# Computed minimum direct gap and ionisation energy for a set of sheets that contain gallium

The table lists the minimum direct gap and ionisation energy of 8 sheets that contain gallium, which I calculated with HSE06@PBE in GPAW. The geometries used here had been relaxed with r2SCAN+D3(BJ) in advance.

| crystal | form | minimum direct gap (eV) | ionisation energy (eV) |
|---|---|---|---|
| GaTe | 2 layers | 2.0 | 5.22 |
| Ga5InTe6 | 2 layers | 1.9 | 5.25 |
| GaIn3Te4 | single layer | 2.1 | 5.74 |
| Ga4TeSe3 | 2 layers | 2.1 | 5.81 |
| Ga2In4TeSe5 | single layer | 1.8 | 5.93 |
| GaIn2Se3 | single layer | 2.5 | 6.34 |
| GaS | turned 180°, S over a hollow | 3.2 | 6.42 |
| GaTeCl | 2 layers | 3.2 | 7.01 |

In general, where the minimum direct gap is larger, the ionisation energy tends to be higher too. One exception is GaTe: its minimum direct gap is larger than that of Ga2In4TeSe5 (2.0 eV against 1.8 eV), yet its ionisation energy is lower (5.22 eV against 5.93 eV). The 4 crystals that contain indium have a mean minimum direct gap of 2.1 eV, the others one of 2.6 eV.